**Films that contain potassium: band gap and ionisation energy**

Calculations with HSE06@PBE in GPAW 26.7.0 provided the band gap and ionisation energy of 13 films that contain potassium, which are summarized in the table below. Structural relaxation had been done separately, with r2SCAN, prior to the calculations reported here.

```
crystal	crystal structure	film	band gap (eV)	ionisation energy (eV)
KSb2(010)	C2/m	6.3 Å	0.15	2.5
K2PtC2(11-20)	P-3m1	12.7 Å	1.14	3.2
K2S(111)	antifluorite	12.7 Å	2.95	3.9
KAuS(100)	Cmcm	15.7 Å	2.95	5.0
KInS2(11-20)	R-3m	3.9 Å	3.57	6.0
KSeCN(010)	Pbcm	13.4 Å	4.65	6.2
KAgBr2(10-10)	P-3m1	7.3 Å	3.56	6.4
CsKF2(110)	P4/mmm	8.6 Å	6.21	6.9
K2PtBr6(111)	Fm-3m	18.3 Å	2.23	7.0
KBrO3(11-20)	R3m	8.9 Å	5.67	7.6
KAlMo2O8(10-10)	P-3m1	9.7 Å	2.12	7.6
K2SiF6(110)	Fm-3m	5.7 Å	8.90	10.1
KAsF6(11-20)	R-3	7.4 Å	8.12	11.4
```

Among these crystals, K2SiF6(110) has the largest band gap (8.90 eV), while KSb2(010) has the smallest (0.15 eV). When the crystals are compared pairwise, the one with the larger band gap mostly has the higher ionisation energy too. An exception is found in KInS2(11-20) and KAlMo2O8(10-10). The band gap is 3.57 eV for KInS2(11-20) and 2.12 eV for KAlMo2O8(10-10), so KInS2(11-20) has the larger band gap, while its ionisation energy, 6.0 eV, is lower than that of KAlMo2O8(10-10), 7.6 eV.